Computed mean nearest-neighbour distances of selected crystals that contain antimony

The following values of the mean nearest-neighbour distances refer to 14 crystals that contain antimony and were obtained from PET-OMat-S calculations performed with UPET. The mean atomic mass in the table is not a result of the calculations but follows directly from the chemical formula.

```
crystal           structure  mean atomic mass (u)  mean nearest-neighbour distance (Å)
Ga4SbAsP2              Amm2                  67.2                               2.4501
Ga3SbAsP               P3m1                  72.8                               2.4705
Al2Ga3Sb2As2P            Cm                  68.7                               2.4949
Ga2SbAs                 R3m                  84.0                               2.5438
TiNiSb         half-Heusler                  76.1                               2.5750
Ga4InSb4P               R3m                  91.2                               2.6474
In4SbAs3              I-42m                 100.7                               2.7064
MgPtSb         half-Heusler                 113.7                               2.7529
SbAs                    R3m                  98.3                               2.7582
CdSnSb2                P3m1                 118.7                               2.8453
CdSb4                P2_1/c                 119.9                               2.8755
GaInSb2                C222                 107.0                               2.9489
Sb4Te5Se                 Cm                 120.4                               2.9820
NaSb              NiAs type                  72.4                               2.9907
```

At the upper end of the mean nearest-neighbour distance values stands NaSb, with 2.9907 Å. At the lower end stands Ga4SbAsP2, with 2.4501 Å. For most pairs of crystals in the table, the one with the higher mean atomic mass also has the larger mean nearest-neighbour distance. The tendency does not hold for In4SbAs3 and NaSb. With a mean atomic mass of 100.7 u, In4SbAs3 exceeds NaSb (72.4 u) in this respect, but its mean nearest-neighbour distance of 2.7064 Å is smaller than that of NaSb, which is 2.9907 Å.